## C-axis product of resistivity and mean free path, c-axis Drude plasma energy and volume per atom across a set of crystals that contain molybdenum

The table below collects the c-axis product of resistivity and mean free path, c-axis Drude plasma energy and volume per atom of 8 crystals that contain molybdenum, all of them calculated with PBE in VASP 6.6.1.

| crystal | structure | c-axis product of resistivity and mean free path (×10⁻¹⁶ Ω m²) | c-axis Drude plasma energy (eV) | volume per atom (Å³) |
|---|---|---|---|---|
| TiMo | P4/mmm | 5.84 | 6.64 | 16.32 |
| RuMo | R-3m | 6.36 | 7.31 | 14.83 |
| CoRu2Mo | P-6m2 | 6.42 | 5.55 | 13.67 |
| CoMo | R-3m | 6.52 | 6.44 | 13.33 |
| AgMo | P4/nmm | 9.52 | 5.27 | 17.12 |
| TiMoN | R3m | 11.33 | 4.06 | 12.31 |
| NbMo2CN2 | P3m1 | 17.59 | 3.11 | 10.55 |
| W2MoC3 | R32 | 36.07 | 2.56 | 10.51 |

Among these crystals the volume per atom is largest for AgMo, at 17.12 Å³, and smallest for W2MoC3, at 10.51 Å³. A tendency can be seen between the two properties, in that a larger c-axis product of resistivity and mean free path usually comes with a smaller volume per atom. The tendency does not hold everywhere. Compared with RuMo, AgMo has the larger c-axis product of resistivity and mean free path (9.52 ×10⁻¹⁶ Ω m² against 6.36 ×10⁻¹⁶ Ω m²) but a volume per atom that is larger, 17.12 Å³ against 14.83 Å³.